## Results for crystals of space group I4/mmm that contain nitrogen: basal-plane product of resistivity and mean free path, Poisson's ratio, elastic constant C33 and elastic constant C44

This table gives calculated values of the basal-plane product of resistivity and mean free path, Poisson's ratio, elastic constant C33 and elastic constant C44 for 10 crystals of space group I4/mmm that contain nitrogen. All calculations were carried out with r2SCAN in the unnamed plane-wave code.

```
crystal,basal-plane product of resistivity and mean free path (×10⁻¹⁶ Ω m²),Poisson's ratio,C33 (GPa),C44 (GPa)
Zr2HfCN2,9.03,0.21,531,164.16
Zr3CN2,8.79,0.22,508,159.88
HfTi2CN2,8.76,0.21,616,188.60
Zr2HfN3,7.24,0.25,541,126.63
Ti2NbCN2,6.54,0.22,649,176.02
Ti2VCN2,6.21,0.22,543,180.35
HfTi2N3,6.07,0.23,540,149.69
Ti2MoCN2,5.56,0.25,602,146.47
Ti2MoN3,5.11,0.30,639,89.14
Nb3CN2,4.90,0.26,580,116.79
```

The basal-plane product of resistivity and mean free path and the Poisson's ratio broadly move in opposite directions. A crystal with a larger basal-plane product of resistivity and mean free path will usually have a lower Poisson's ratio, though not always. The trend does not hold everywhere. Compare Zr2HfN3 and Ti2VCN2, with a basal-plane product of resistivity and mean free path of 7.24 ×10⁻¹⁶ Ω m² and 6.21 ×10⁻¹⁶ Ω m² respectively. Although Zr2HfN3 has the larger basal-plane product of resistivity and mean free path, its Poisson's ratio of 0.25 is higher than the 0.22 found for Ti2VCN2. Of the crystals in the table, 3 contain zirconium. Their mean basal-plane product of resistivity and mean free path is 8.35 ×10⁻¹⁶ Ω m², whereas that of the rest is 6.16 ×10⁻¹⁶ Ω m². The largest basal-plane product of resistivity and mean free path here is that of Zr2HfCN2, 9.03 ×10⁻¹⁶ Ω m², and the smallest is found for Nb3CN2, 4.90 ×10⁻¹⁶ Ω m².

Not all of these crystals are necessarily obtainable in practice. Some exist only on paper, and calculations like these cannot settle the question.